# Calculated mean nearest-neighbour distance and work function of films that contain zinc

Using SIESTA, we computed the mean nearest-neighbour distance and work function of 12 films that contain zinc at the PBEsol level. The results are listed in the table.

```
crystal,crystal structure,film,mean nearest-neighbour distance (Å),work function (eV)
MgZn3O4(010),Amm2,3.9 Å,1.9188,5.293
Li2Zn3CuN3(110),–,"10 Å, Cu at the surface",1.9835,4.375
Zn3Ni2Cu(110),P4/mmm,7.6 Å,2.4371,4.226
Zn3Pb2(10-10),–,"11 Å, Pb at the surface",2.5860,3.361
ZnRu2Ge(110),P4/mmm,4.2 Å,2.6011,4.475
Zn2Al5(001),C2/m,8.3 Å,2.6859,4.016
Mg3Zn2Ag(001),–,"14 Å, Ag at the surface",2.7305,4.002
ScZn2Ag3(110),–,"7 Å, Zn at the surface",2.7334,3.984
Li2ZnAu2Sn(10-10),–,"8 Å, Zn at the surface",2.7353,3.934
Mg3Zn2In(001),–,"14 Å, In at the surface",2.7645,3.889
Mg3Zn2Cd(001),–,"14 Å, Cd at the surface",2.7651,3.858
Mg9Zn6Sn5(0001),–,"13 Å, Zn at the surface",2.8999,3.915
```

With a work function of 5.293 eV, MgZn3O4(010) stands at the upper end of the range, while Zn3Pb2(10-10), at 3.361 eV, marks the lower end. In general, the work function decreases as the mean nearest-neighbour distance increases, so that a larger mean nearest-neighbour distance mostly goes with a smaller work function. This trend is not without exceptions. ScZn2Ag3(110) has a larger mean nearest-neighbour distance than Zn3Pb2(10-10) (2.7334 Å against 2.5860 Å), yet its work function is larger (3.984 eV against 3.361 eV).